# Calculated density, effective hole mass and mean nearest-neighbour distance for crystals of four elements

Here are 17 crystals of four elements with their density, effective hole mass and mean nearest-neighbour distance. The values come from PBE calculations run in Quantum ESPRESSO. Calculations like these don't tell us whether all of these crystals can actually be made. Some of them exist only on paper.

| crystal | density (g/cm³) | hole mass (mₑ) | mean nearest-neighbour distance (Å) |
|---|---|---|---|
| LaGa2BiO6 (R32) | 8.0 | 1.53 | 2.0807 |
| Ba2TaBiO6 (Fm-3m) | 7.8 | 0.37 | 2.2452 |
| Ga3In3WO12 (R3) | 6.9 | 4.39 | 1.9673 |
| ZrAl2PbO6 (R32) | 6.9 | 1.37 | 1.9923 |
| V4Co4Si3Sn (P-43m) | 6.3 | 1.70 | 2.3621 |
| LaCuSO (P4/nmm) | 6.1 | 0.82 | 2.3946 |
| Cd3Sn2PbS6 (Pm) | 5.7 | 0.56 | 2.7376 |
| YScGaN3 (P3m1) | 5.7 | 0.64 | 2.2624 |
| Y2GaInN4 (P-42m) | 5.4 | 1.77 | 2.1111 |
| LaYSc2O6 (R32) | 5.2 | 0.83 | 2.1331 |
| CsTiCuN2 (P-4m2) | 5.0 | 1.37 | 2.2463 |
| YSc6InN8 (C2/m) | 5.0 | 0.39 | 2.2495 |
| ScAlGa2N4 (Pm) | 4.6 | 2.32 | 1.9491 |
| RbKLa2Se4 (C2/m) | 4.4 | 0.64 | 3.1370 |
| Al2In2AsP3 (R3m) | 3.9 | 0.21 | 2.4393 |
| Al2GaAsP2 (P3m1) | 3.3 | 0.21 | 2.4013 |
| RbLiSO (P3m1) | 2.5 | 2.67 | 2.1328 |

Crystals with a larger effective hole mass mostly have a smaller mean nearest-neighbour distance, though not in every case. This does not hold for LaCuSO and Ba2TaBiO6, though: the effective hole mass of LaCuSO is larger (0.82 mₑ compared with 0.37 mₑ), yet its mean nearest-neighbour distance is larger than that of Ba2TaBiO6 (2.3946 Å compared with 2.2452 Å).